Below are 6 crystals of space group C2/m that contain oxygen with their Young's modulus, bulk modulus, minimum direct gap and formation energy. We computed them with PBEsol, using VASP.

| crystal | Young's modulus (GPa) | bulk modulus (GPa) | minimum direct gap (eV) | formation energy (eV/atom) |
|---|---|---|---|---|
| TiO2 | 173.3 | 194 | 2.95 | -3.1631 |
| Mg4ZnO5 | 274.6 | 166 | 3.85 | -2.5400 |
| Li2ZnGeO4 | 149.1 | 120 | 2.84 | -1.8701 |
| Na3In2CoO6 | 156.7 | 110 | 1.23 | -1.5630 |
| Li2CdSiO4 | 102.4 | 106 | 2.71 | -2.0594 |
| NbCuO3 | 57.3 | 46 | 1.16 | -2.0335 |

Where the minimum direct gap is larger, the bulk modulus is usually higher too. The trend fails for Mg4ZnO5 and TiO2. Mg4ZnO5 has the larger minimum direct gap of the two, 3.85 eV against 2.95 eV. Still, its bulk modulus is lower, at 166 GPa against 194 GPa. The minimum direct gap is largest for Mg4ZnO5, with 3.85 eV, and smallest for NbCuO3, with 1.16 eV.